The table lists 7 crystals of space group P4/nmm with their densities of states near the Fermi level. We calculated these values with BLYP, using SIESTA. The geometries come from an earlier relaxation with PBEsol. The mean atomic mass follows from the composition. It is not an output of the calculations.

| crystal | mean atomic mass (u) | DOS within 0.2 eV of the Fermi level (states/eV per atom) |
|---|---|---|
| SrNi2As2 | 71.0 | 0.641 |
| YFeAsO | 58.9 | 0.543 |
| SrPt2As2 | 125.5 | 0.563 |
| NiPdGe | 79.2 | 0.168 |
| SrPd2As2 | 90.1 | 0.485 |
| SrAu2As2 | 126.3 | 0.359 |
| InNiPd | 93.3 | 0.545 |

In this set, the mean atomic mass does not follow the density of states near the Fermi level in any clear way. At 0.641 states/eV per atom, SrNi2As2 shows the highest density of states near the Fermi level of the set. NiPdGe shows the lowest, with 0.168 states/eV per atom.